### Crystals of space group Pm: calculated minimum optical phonon frequency, band gap and maximum zone-centre phonon frequency without LO shift

We calculated the minimum optical phonon frequency, band gap and maximum zone-centre phonon frequency without LO shift of 11 crystals of space group Pm with GFN1-xTB as implemented in tblite 0.8.0, and the table that follows reports the values obtained.

| crystal | min. optical phonon at Γ (cm⁻¹) | band gap (eV) | max. phonon at Γ, no LO shift (cm⁻¹) |
|---|---|---|---|
| AlB7P2N6 | -39.43 | 0.00 | 1766 |
| AuB3As3 | -153.44 | 0.00 | 1051 |
| Si5PbN8 | 70.35 | 2.09 | 968 |
| Si5SnN8 | 94.14 | 1.63 | 931 |
| Si2PbN4 | 54.46 | 0.79 | 860 |
| Si5GeN8 | 123.79 | 3.91 | 858 |
| Si5SnC6 | 122.36 | 1.69 | 835 |
| TaSi5C6 | 101.70 | 0.00 | 788 |
| Si3Ge2PbC2 | 75.47 | 0.15 | 761 |
| Ge12SnC3 | -66.81 | 0.00 | 511 |
| SiGe10Sn | 37.82 | 0.00 | 318 |

The series Si5GeN8 3.91 eV, Si5SnN8 1.63 eV, Si5PbN8 2.09 eV differs only in one element, which moves down a group of the periodic table, but the band gap follows no steady trend along it. Crystals with a higher minimum optical phonon frequency tend to have a larger band gap as well, although the trend is not strict. One pair that departs from this trend is TaSi5C6 and Si2PbN4. Although the minimum optical phonon frequency of TaSi5C6 is higher (101.70 cm⁻¹ compared with 54.46 cm⁻¹), its band gap of 0.00 eV is smaller than the 0.79 eV found for Si2PbN4. In the table of phonon frequencies that follows, a negative entry stands for an imaginary frequency. Where such a value occurs, the structure is not stable in the form in which it was computed.